### Survey of maximum shift of a host atom and defect formation energy in barium interstitials in crystals that contain oxygen

For this screening we calculated the maximum shift of a host atom and defect formation energy of 9 barium interstitials in crystals that contain oxygen using MACE-MPA-0 as implemented in MACE, and the results are collected in the table.

```json
[
  {"crystal": "Ba2ZrTiO6", "crystal structure": "Fm-3m", "defect": "Ba interstitial, cell of 31 atoms", "max. shift of a host atom (Å)": 0.55, "defect formation energy (eV)": 9.67},
  {"crystal": "BaSrNb2O6", "crystal structure": "Fm-3m", "defect": "Ba interstitial, cell of 31 atoms", "max. shift of a host atom (Å)": 1.57, "defect formation energy (eV)": 8.31},
  {"crystal": "BaTiO3", "crystal structure": "P4mm", "defect": "Ba interstitial, cell of 31 atoms", "max. shift of a host atom (Å)": 1.19, "defect formation energy (eV)": 8.07},
  {"crystal": "Ba2ZrSnO6", "crystal structure": "P4/mmm", "defect": "Ba interstitial, cell of 31 atoms", "max. shift of a host atom (Å)": 0.73, "defect formation energy (eV)": 7.32},
  {"crystal": "Ba2HfTiO6", "crystal structure": "Amm2", "defect": "Ba interstitial, cell of 31 atoms", "max. shift of a host atom (Å)": 0.74, "defect formation energy (eV)": 9.39},
  {"crystal": "KBa4Sb3O", "crystal structure": "I4/mcm", "defect": "Ba interstitial, cell of 37 atoms", "max. shift of a host atom (Å)": 1.55, "defect formation energy (eV)": 1.36},
  {"crystal": "Ba2IrO4", "crystal structure": "I4/mmm", "defect": "Ba interstitial, cell of 36 atoms", "max. shift of a host atom (Å)": 0.68, "defect formation energy (eV)": 2.02},
  {"crystal": "Ba2TiNbO6", "crystal structure": "P4/mmm", "defect": "Ba interstitial, cell of 31 atoms", "max. shift of a host atom (Å)": 0.49, "defect formation energy (eV)": 11.07},
  {"crystal": "BaZr2PbO6", "crystal structure": "Amm2", "defect": "Ba interstitial, cell of 31 atoms", "max. shift of a host atom (Å)": 3.28, "defect formation energy (eV)": 0.45}
]
```

The Ba interstitial in Ba2TiNbO6 stands out with the highest defect formation energy in the table (11.07 eV), and the Ba interstitial in BaZr2PbO6 has the lowest defect formation energy (0.45 eV). As a rule, though not without exceptions, a crystal with a larger maximum shift of a host atom in this table has a lower defect formation energy. Not every crystal fits, though. The Ba interstitial in BaSrNb2O6 has a maximum shift of a host atom of 1.57 Å against 0.68 Å for the Ba interstitial in Ba2IrO4, but its defect formation energy, at 8.31 eV, is higher than the 2.02 eV of the Ba interstitial in Ba2IrO4. The 4 crystals that contain titanium have a mean defect formation energy of 9.55 eV, compared with 3.89 eV for the rest. A nearly equal maximum shift of a host atom, 1.57 Å for the Ba interstitial in BaSrNb2O6 and 1.55 Å for the Ba interstitial in KBa4Sb3O, does not mean a similar defect formation energy: here it is 8.31 eV against 1.36 eV.